**Films that contain sulfur: ionisation energy, minimum direct gap and electron affinity**

Listed below are 7 films that contain sulfur together with their ionisation energy, minimum direct gap and electron affinity. The values come from PBE+D3(BJ) calculations performed in SIESTA 5.4.2. Before these calculations, all structures were relaxed with PBEsol.

```
crystal           crystal structure    film  ionisation energy (eV)  minimum direct gap (eV)  electron affinity (eV)
MgZn3S4(100)                 Pmn2_1   3.8 Å                   6.221                    3.711                    2.51
MgZnSeS(11-20)                  R3m   4.0 Å                   6.116                    3.074                    3.04
ZnGa2S4(101)                  I-42m  18.6 Å                   6.066                    2.048                    4.02
Be2CdHgS4(11-20)               P3m1   7.5 Å                   5.654                    2.057                    3.60
Mg3TeSeS(100)                  Imm2   8.5 Å                   5.532                    2.342                    3.19
La2S2O(010)                    Pnma   4.1 Å                   5.050                    2.648                    2.40
BaSeS3(001)                  P2_1/m  20.4 Å                   4.644                    0.923                    3.72
```

Among the crystals listed, ZnGa2S4(101) has the largest electron affinity, at 4.02 eV, while La2S2O(010) has the smallest, at 2.40 eV. The minimum direct gaps and electron affinities broadly run against each other: where the minimum direct gap is larger, the electron affinity is mostly smaller. The trend does not hold for MgZn3S4(100) and La2S2O(010). Although the minimum direct gap of MgZn3S4(100) is larger (3.711 eV compared with 2.648 eV), its electron affinity of 2.51 eV is larger than the 2.40 eV of La2S2O(010).